**Calculated mean nearest-neighbour distance and surface energy for films with (0001) faces that contain gold**

This record gives calculated mean nearest-neighbour distance and surface energy for 8 films with (0001) faces that contain gold. The calculations were run in LAMMPS with EAM.

```
crystal	crystal structure	film	mean nearest-neighbour distance (Å)	surface energy (J/m²)
Au(0001)	P6_3/mmc	12.0 Å	2.8187	0.78
CuAu2(0001)	P-3m1	19.9 Å	2.6381	1.19
Ag3Au2(0001)	R-3m	11.8 Å	2.8508	0.78
Ag2Au7(0001)	P-31m	14.2 Å	2.8183	1.04
Cu9Au2Pt(0001)	P-3m1	19.2 Å	2.5888	1.33
Ag3Au(0001)	P6_3/mmc	4.7 Å	2.7599	0.93
AgAu2(0001)	CdI2 type	7.0 Å	2.8373	1.12
Ag2Au(0001)	CdI2 type	7.2 Å	2.8450	0.78
```

A higher surface energy mostly went together with a smaller mean nearest-neighbour distance. AgAu2(0001) and Ag3Au(0001) went against this trend. AgAu2(0001) had the higher surface energy of the two (1.12 J/m² against 0.93 J/m²), yet its mean nearest-neighbour distance was larger: 2.8373 Å against 2.7599 Å.